# Band gaps of crystals that contain caesium

We calculate the band gaps of 18 crystals that contain caesium with SCAN, running GPAW, and collect the results in this table. We take the crystal structures from relaxations carried out with r2SCAN. The formula alone fixes the mean atomic mass, so this column is not a calculated result.

| crystal | band gap (eV) | mean atomic mass (u) |
|---|---|---|
| Cs2PtBr6 (Fm-3m) | 1.66 | 104.48 |
| CsCdBr3 (cubic perovskite) | 1.33 | 97.01 |
| Cs2SnBr6 (Fm-3m) | 1.78 | 95.99 |
| CsGeBr3 (R3m) | 1.45 | 89.05 |
| CsAsBr4 (Cmmm) | 1.88 | 87.91 |
| CsCd4AsN2 (P4/mmm) | 0.00 | 85.69 |
| CsGeBr2Cl (Cm) | 1.55 | 80.16 |
| Cs2PtCl6 (Fm-3m) | 2.41 | 74.84 |
| Cs2TeCl6 (Fm-3m) | 2.81 | 67.35 |
| Cs2SnCl6 (Fm-3m) | 3.15 | 66.36 |
| CsGeCl3 (R3m) | 2.26 | 62.38 |
| CsZn4AsN2 (P4/mmm) | 0.00 | 62.17 |
| Cs2AlGaS4 (C2) | 3.74 | 61.35 |
| Cs2GeCl6 (Fm-3m) | 2.55 | 61.24 |
| Cs2SnF6 (Fm-3m) | 6.65 | 55.39 |
| Cs2GeF6 (Fm-3m) | 7.17 | 50.27 |
| Cs3BiAs2F18 (P-3) | 3.94 | 45.81 |
| CsAsF6 (R-3) | 6.53 | 40.23 |

In most cases, a crystal whose mean atomic mass is higher has a smaller band gap. CsAsBr4 breaks the pattern relative to CsZn4AsN2. Its mean atomic mass is higher (87.91 u against 62.17 u), while its band gap is larger (1.88 eV against 0.00 eV).

Cs2PtBr6 also breaks the tendency: its mean atomic mass of 104.48 u is higher than the 85.69 u of CsCd4AsN2, yet its band gap of 1.66 eV is larger than the 0.00 eV of CsCd4AsN2. For the 4 crystals that contain fluorine, the band gap averages 6.07 eV, compared with 1.90 eV for the rest. Nearly equal mean atomic masses (62.17 u for CsZn4AsN2, 61.35 u for Cs2AlGaS4) go with clearly different band gaps (0.00 eV and 3.74 eV). The series Cs2SnF6 6.65 eV, Cs2SnCl6 3.15 eV, Cs2SnBr6 1.78 eV replaces one element by the next one down its group, and the band gap drops at every step.